## Values of maximum gap near the Fermi level, distance to the site's neighbours, maximum atomic spin moment and change in volume per atom in a set of point defects in crystals that contain oxygen

All entries in the table come from PBEsol calculations in the unnamed plane-wave code and give the maximum gap near the Fermi level, distance to the site's neighbours, maximum atomic spin moment and change in volume per atom of 15 point defects in crystals that contain oxygen.

```
crystal    crystal structure                                                              defect  max. gap near the Fermi level (eV)  mean distance to neighbours (Å)  max. spin moment of an atom (μB)  change in volume (%)
KTaO3       cubic perovskite                                                             4.17% N                                 1.4                           2.0139                               0.5                 0.568
SiO2                      C2                                                            12.5% Sb                                 3.4                           1.9822                               0.2                 1.533
LiO                 P6_3/mmc                                                            2.78% As                                 0.9                           1.8518                               0.2                 4.180
Hf2SiGeO8              I-4m2                                                             3.12% N                                 3.5                           1.7227                               0.5                 0.458
Al2GaInO6                 R3                                          Mo-doped, cell of 40 atoms                                 2.7                           2.0823                               1.6                 2.634
CaSeO4                I4_1/a                                           N-doped, cell of 24 atoms                                 2.0                           1.7388                               0.5                 0.877
Mg2HfGeO6                 R3                                          Al-doped, cell of 40 atoms                                 4.0                           1.9432                               0.1                −1.769
HfTi3O8                 Amm2                                                             6.25% F                                 2.9                           1.9706                               0.3                −2.821
MnNiHO3               Cmc2_1                                          Au-doped, cell of 24 atoms                                 0.5                           2.1456                               3.2                 3.183
ZnO                 wurtzite                                          Pt-doped, cell of 36 atoms                                 0.2                           2.1553                               1.0                 0.917
BiFeO3                   R3c                                          Cr-doped, cell of 40 atoms                                 0.7                           2.0611                               3.5                −2.221
LiNbO3                   R-3                                          Ni-doped, cell of 40 atoms                                 0.8                           2.1157                               1.1                −0.845
SrTiO3                P4/mmm  N-doped, +1.5% biaxial strain in the (001) plane, cell of 30 atoms                                 1.1                           1.9405                               0.5                 0.582
AlFeO3                   R32                                          Mn-doped, cell of 40 atoms                                 0.5                           1.9318                               3.4                −0.337
ZrO2                  P2_1/c                                          Sr-doped, cell of 24 atoms                                 3.5                           2.4419                               0.4                 5.399
```

Across the table, a larger maximum gap near the Fermi level generally occurs with a smaller maximum atomic spin moment. Hf2SiGeO8 with 3.12% N runs against this trend: its maximum gap near the Fermi level is larger than that of LiO with 2.78% As (3.5 eV against 0.9 eV), yet its maximum atomic spin moment is larger (0.5 μB against 0.2 μB). The comparison of Mo-doped Al2GaInO6 with N-doped SrTiO3 also runs against the tendency. Mo-doped Al2GaInO6 has a larger maximum gap near the Fermi level, 2.7 eV compared with 1.1 eV, while its maximum atomic spin moment, 1.6 μB, is larger than that of N-doped SrTiO3, 0.5 μB. Pt-doped ZnO sits at the bottom of the maximum gap near the Fermi level range with 0.2 eV, and Al-doped Mg2HfGeO6 at the top with 4.0 eV. For the 3 crystals that contain hafnium, the mean maximum gap near the Fermi level comes to 3.5 eV. The other crystals average 1.5 eV.